**Computed band gaps in crystals of three elements**

The table below lists the band gaps of 10 crystals of three elements, which I calculated with SCAN in VASP. The geometries used here come from an earlier relaxation with PBEsol, which is a different method. I have included the mean atomic mass, but it was not calculated in the same sense as the other columns. It comes from the formula alone.

| crystal | structure | mean atomic mass (u) | band gap (eV) |
|---|---|---|---|
| TiGeO4 | Pnc2 | 30.7 | 2.858 |
| MnCo2B | Pnma | 45.9 | 0.000 |
| TaNbO5 | P2_1/m | 50.6 | 2.504 |
| NaLiTe | P4/nmm | 52.5 | 2.895 |
| Y3InN4 | P4/mmm | 54.7 | 0.899 |
| CsCuCl3 | C222_1 | 60.6 | 0.407 |
| TiAl8Pt3 | C222 | 70.7 | 0.000 |
| TaAlN | P4/nmm | 74.0 | 0.000 |
| Al3InSb4 | Pm-3m | 85.4 | 0.000 |
| Pt2NCl | P-4m2 | 109.9 | 0.000 |

Of the crystals in the table, 3 contain aluminium. Their mean band gap is 0.000 eV, against 1.366 eV for the remaining ones. If I compare two crystals from the table, the one with the higher mean atomic mass more often than not has the smaller band gap. Not every pair fits. For Y3InN4 and MnCo2B the mean atomic mass is 54.7 u and 45.9 u, the band gap 0.899 eV and 0.000 eV, so Y3InN4 has the larger band gap in spite of its higher mean atomic mass.